These are calculated values, not measured ones: minimum direct gaps for 13 crystals of three elements, computed with TASK using GPAW. The crystal structures were relaxed with LDA beforehand, and these calculations use those geometries. The mean atomic mass follows from the formula alone and was not computed.

```
crystal  structure  mean atomic mass (u)  minimum direct gap (eV)
FeRuTe4       P2/m                111.22                      1.2
ZnCdTe2        R3m                108.25                      2.2
Y2CdSe4     spinel                 86.59                      1.7
MgZnTe2        R3m                 86.22                      2.8
GaInSe2     I4/mcm                 85.62                      0.5
Lu2MgO4     I4/mmm                 62.61                      5.2
GaIn5N6       P31m                 60.66                      0.9
LuNbO4       P-4m2                 55.31                      2.6
MgHfO3        P4mm                 50.16                      4.8
LiBSe2        P3m1                 43.92                      0.9
Ga3AlN4      P-43m                 36.52                      3.8
Si7PbC8       P3m1                 31.24                      1.3
Na3PS4     P-42_1c                 28.52                      3.3
```

There is no clear trend between the mean atomic mass and the minimum direct gap here. Compare MgZnTe2 and GaInSe2: almost equal in mean atomic mass (86.22 u vs. 85.62 u), yet the minimum direct gap differs clearly (2.8 eV vs. 0.5 eV). Of these crystals, 3 contain magnesium. Their mean minimum direct gap is 4.3 eV, while the others have a mean of 1.8 eV. Of all entries, Lu2MgO4 has the largest minimum direct gap (5.2 eV), while the minimum direct gap of GaInSe2 is smallest (0.5 eV).